For 14 iron-doped crystals, distance to the site's neighbours, substitution energy and change in volume per atom were computed at the SevenNet-0 level with SevenNet 0.13.0, as listed below.

| crystal | crystal structure | defect | mean distance to neighbours (Å) | substitution energy (eV) | change in volume (%) |
|---|---|---|---|---|---|
| CoGe | P2_13 | Fe-doped, cell of 32 atoms | 2.67 | 0.2 | −0.1 |
| MnSe | R-3m | Fe-doped, cell of 28 atoms | 2.71 | 1.3 | −0.8 |
| GaInN2 | Cm | Fe-doped, cell of 36 atoms | 1.99 | 1.9 | 0.0 |
| Co2Si | Pnma | Fe-doped, cell of 24 atoms | 2.53 | 0.2 | 0.4 |
| BaAg2SnS4 | I222 | Fe-doped, cell of 32 atoms | 2.24 | 0.9 | −2.4 |
| PdPtSi2 | P2_1/m | Fe-doped, −3% biaxial strain in the (010) plane, cell of 32 atoms | 2.58 | 0.2 | −1.3 |
| Pt | fcc | Fe-doped, cell of 27 atoms | 2.73 | −0.1 | −1.2 |
| Al3Ga4As5P2 | R3m | Fe-doped, cell of 42 atoms | 2.27 | 1.5 | −1.6 |
| MgTe | wurtzite | Fe-doped, cell of 48 atoms | 2.69 | 2.4 | −0.7 |
| ZrTi2CN2 | I4/mmm | Fe-doped, cell of 30 atoms | 2.27 | 3.6 | 0.1 |
| Al4Co3Rh | Im-3m | Fe-doped, cell of 32 atoms | 2.53 | 1.2 | 0.1 |
| NbCuWMo | F-43m | Fe-doped, cell of 32 atoms | 2.70 | −0.1 | 0.0 |
| Au5Sn | R32 | Fe-doped, cell of 24 atoms | 2.90 | 1.0 | −2.8 |
| Pt2Si3 | P6_3/mmc | Fe-doped, cell of 30 atoms | 2.36 | 0.1 | −1.4 |

The change in volume per atom ranges from −2.8 % for Fe-doped Au5Sn to 0.4 % for Fe-doped Co2Si. Distance to the site's neighbours and change in volume per atom look unrelated across these entries. Fe-doped BaAg2SnS4: distance to the site's neighbours 2.24 Å, change in volume per atom −2.4 %. Fe-doped ZrTi2CN2: distance to the site's neighbours 2.27 Å, change in volume per atom 0.1 %. Close in distance to the site's neighbours, far apart in change in volume per atom.

The defects carry no charge. Each energy assumes atoms are exchanged with the pure elements.